# Computed effective electron mass and minimum direct gap across crystals that contain fluorine

Runs with GLLB-SC in GPAW give the effective electron mass and minimum direct gap of 18 crystals that contain fluorine shown below. A prior relaxation with r2SCAN supplies the structures used here. Unlike the other values, the mean atomic mass follows directly from the formula.

```
crystal                    electron mass (mₑ)  minimum direct gap (eV)  mean atomic mass (u)
CaCdPF (P4/nmm)                         0.302                     2.50                    51
Sr2CdSe2F2 (P-4m2)                      0.339                     3.59                    69
Ca2CdSe2F2 (P-4m2)                      0.340                     3.62                    56
Ba2CdSe2F2 (P-4m2)                      0.363                     3.53                    83
Ca2PF (P-3m1)                           0.432                     2.29                    33
CsF (rock salt)                         0.444                    10.70                    76
PbClF (P4/nmm)                          0.491                     5.98                    87
Cs2InAgF6 (Fm-3m)                       0.497                     5.11                    60
CsPbF3 (cubic perovskite)               0.504                     5.23                    79
GeClF (P4/nmm)                          0.553                     4.75                    42
SrClF (P4/nmm)                          0.580                    10.09                    47
CdSnF6 (R-3)                            0.592                     7.45                    43
Y3CF5 (P-62m)                           0.630                     2.80                    42
NaF (rock salt)                         0.657                    12.52                    21
CaSiF6 (Fm-3m)                          0.690                    13.90                    23
Na3InF6 (Fm-3m)                         0.751                     9.85                    30
LiF (rock salt)                         0.909                    15.18                    13
NaBiF6 (R-3)                            1.503                     6.28                    43
```

Across the table, effective electron masses and minimum direct gaps mostly rise together. Exceptions exist, among them Y3CF5 and CsF. The effective electron mass of Y3CF5 is larger (0.630 mₑ versus 0.444 mₑ), while its minimum direct gap is smaller (2.80 eV versus 10.70 eV). Splitting the table gives a mean minimum direct gap of 3.58 eV for the 3 crystals that contain selenium and 7.64 eV for the rest.